**Calculated effective electron mass and minimum direct gap for crystals that contain cadmium**

The table lists the effective electron mass and minimum direct gap of 19 crystals that contain cadmium, calculated with GLLB-SC in GPAW. The crystal structures were relaxed beforehand with r2SCAN.

```
crystal	electron mass (mₑ)	minimum direct gap (eV)
Zn2CdHgTe4 (Cm)	0.1	0.83
BaSrCd4As4 (P-3m1)	0.1	0.72
ZnCd3Te4 (Cm)	0.1	1.36
MgCdHgTe3 (Imm2)	0.1	1.30
Cd6Te4SeS (P3)	0.1	1.04
Mg2Cd3Hg3Se8 (P222)	0.1	1.24
BeCd2Se3 (P3m1)	0.1	1.90
GaInCdSe4 (I-4)	0.2	2.23
CdO (P4_2/mnm)	0.2	0.97
Zn2Cd2SeS3 (P3m1)	0.2	2.26
Mg3Zn3Cd2Se8 (Cmm2)	0.2	2.80
ZnCd3S4 (Pm)	0.2	2.51
MgCd5S6 (Cm)	0.2	2.82
Zn5CdS6 (P3m1)	0.2	2.97
Y2CdS4 (spinel)	0.3	2.52
CdPbSeS (P6_3mc)	0.3	2.34
CdPbSeS (Pmm2)	0.4	2.32
Cd2Bi2S4IBr (Cm)	0.4	3.19
CdPbSe2 (P3m1)	0.4	2.54
```

Cd2Bi2S4IBr has the largest minimum direct gap, 3.19 eV, while BaSrCd4As4 has the smallest, 0.72 eV. Crystals with a larger minimum direct gap mostly have a larger effective electron mass as well. Zn5CdS6 and CdPbSeS (Pmm2) run against this tendency: Zn5CdS6 has the larger minimum direct gap (2.97 eV against 2.32 eV), yet its effective electron mass is smaller, 0.2 mₑ against 0.4 mₑ. The minimum direct gap barely differs between ZnCd3S4 (2.51 eV) and CdPbSe2 (2.54 eV), while the effective electron mass does: 0.2 mₑ against 0.4 mₑ.